Computed values of longitudinal speed of sound and minimum optical phonon frequency for crystals that contain aluminium

Listed here are the longitudinal speed of sound and minimum optical phonon frequency of 7 crystals that contain aluminium, each value calculated with SevenNet-0 in SevenNet.

| crystal | structure | longitudinal speed of sound (km/s) | min. optical phonon at Γ (cm⁻¹) |
|---|---|---|---|
| AlIn3Tl2Sb6 | C222 | 2.99 | 32.2 |
| AlGa2InSb4 | R3m | 3.45 | 31.0 |
| AlCuTe2 | P3m1 | 3.68 | 47.5 |
| AlCoAu | P3m1 | 4.46 | 84.1 |
| AlFeCo2 | Heusler | 6.10 | 177.9 |
| Al3As2P | Imm2 | 6.33 | 105.4 |
| Ba2NbAlO6 | Fm-3m | 6.49 | 124.9 |

In most pairs of crystals, the one with the higher minimum optical phonon frequency also has the higher longitudinal speed of sound. One deviation concerns AlIn3Tl2Sb6 and AlGa2InSb4: with 32.2 cm⁻¹ against 31.0 cm⁻¹, AlIn3Tl2Sb6 has the higher minimum optical phonon frequency, yet its longitudinal speed of sound, 2.99 km/s, is lower than the 3.45 km/s of AlGa2InSb4. The minimum optical phonon frequency ranges from 31.0 cm⁻¹ for AlGa2InSb4 to 177.9 cm⁻¹ for AlFeCo2.